For 16 point defects in crystals that contain aluminium, the distance to the site's neighbours and change in volume per atom were calculated with GFN1-xTB using tblite 0.8.0, and the results are gathered in the following table.

```
crystal,crystal structure,defect,mean distance to neighbours (Å),change in volume (%)
AlGa2As2P,Imm2,"25% Pb, −1% biaxial strain in the (010) plane",2.76,4.412
Al4As3P,P-43m,16.7% Sn,2.53,4.165
Al2GaIn3P6,P3m1,16.7% Sn,2.82,3.242
Al4AsP3,P-4m2,"Se-doped, +1.5% biaxial strain in the (001) plane, cell of 32 atoms",2.52,1.777
Al2Ga2AsP3,Fmm2,"Sn-doped, cell of 32 atoms",2.64,1.243
Al2Ga2SbAs3,Pmm2,"Te-doped, cell of 32 atoms",2.68,0.990
GaAl3As4,R3m,8.33% Si,2.39,0.985
Al3Ga3As4P2,P3m1,16.7% Mg,2.53,0.817
AlGa4As5,R3m,"Ge-doped, cell of 30 atoms",2.58,0.808
Al4In3As3P4,R3m,"Se-doped, cell of 42 atoms",2.49,0.726
AlGa5As5P,Pm,"Ge-doped, cell of 24 atoms",2.57,0.636
Al5B2As5P2,R3m,"In-doped, cell of 42 atoms",2.60,0.528
Al6As5P,Cm,"Ga-doped, cell of 36 atoms",2.48,0.425
Al3AsP2,Imm2,"Ga-doped, cell of 30 atoms",2.47,0.320
Al2GaAs3,P3m1,25% Si,2.37,0.288
Al3Ga3AsP5,P1,"Be-doped, cell of 36 atoms",2.29,-2.026
```

The largest change in volume per atom in the table is found for AlGa2As2P with 25% Pb, namely 4.412 %, and the smallest for Be-doped Al3Ga3AsP5, namely −2.026 %. In most cases, a crystal whose distance to the site's neighbours is larger than that of another also has the larger change in volume per atom of the two, though some pairs depart from this pattern. In-doped Al5B2As5P2 runs against this tendency: its distance to the site's neighbours of 2.60 Å is larger than that of Se-doped Al4AsP3 (2.52 Å), yet its change in volume per atom, 0.528 %, is smaller than the 1.777 % found for Se-doped Al4AsP3. Likewise, Te-doped Al2Ga2SbAs3 has a larger distance to the site's neighbours than Al4As3P with 16.7% Sn, with 2.68 Å as opposed to 2.53 Å, but its change in volume per atom is smaller: 0.990 % for Te-doped Al2Ga2SbAs3 and 4.165 % for Al4As3P with 16.7% Sn.